I calculated the change in volume per atom and distance to the site's neighbours of 13 point defects in crystals that contain tellurium with Stillinger-Weber, using LAMMPS, and collected the results in the following table.

```
crystal      crystal structure                      defect  change in volume (%)  mean distance to neighbours (Å)
Zn4Cd2Te3S3                 Cm  Hg-doped, cell of 36 atoms                   0.0                            2.625
CdHg2Te2Se                P3m1   S-doped, cell of 24 atoms                  -1.0                            2.596
Cd4TeSe3                    Cm   S-doped, cell of 32 atoms                  -0.7                            2.579
Hg2TeS                     R3m  Se-doped, cell of 28 atoms                  -1.3                            2.622
Zn4CdTe4Se                Imm2  Hg-doped, cell of 50 atoms                   0.0                            2.705
Hg3Te2S                   P3m1  Cd-doped, cell of 24 atoms                   0.1                            2.771
Zn3CdTeS3                 P3m1  Se-doped, cell of 32 atoms                  -1.6                            2.456
Zn4HgTe5                   I-4  Cd-doped, cell of 40 atoms                   0.0                            2.779
Cd3TeSe2                P6_3mc  Zn-doped, cell of 36 atoms                  -1.1                            2.520
Zn5HgTeS5                 P3m1  Cd-doped, cell of 36 atoms                   1.3                            2.506
Zn2Cd2Te3Se                R3m   S-doped, cell of 32 atoms                  -0.6                            2.583
Hg3Te2Se                 I-4m2   S-doped, cell of 30 atoms                  -0.8                            2.575
Zn5TeS4                    R3m  Se-doped, cell of 30 atoms                   1.2                            2.463
```

Cd-doped Zn4HgTe5 had the largest distance to the site's neighbours of all the crystals, 2.779 Å, whereas the distance to the site's neighbours of Se-doped Zn3CdTeS3 was the smallest, 2.456 Å. No clear relation between change in volume per atom and distance to the site's neighbours could be seen in this table.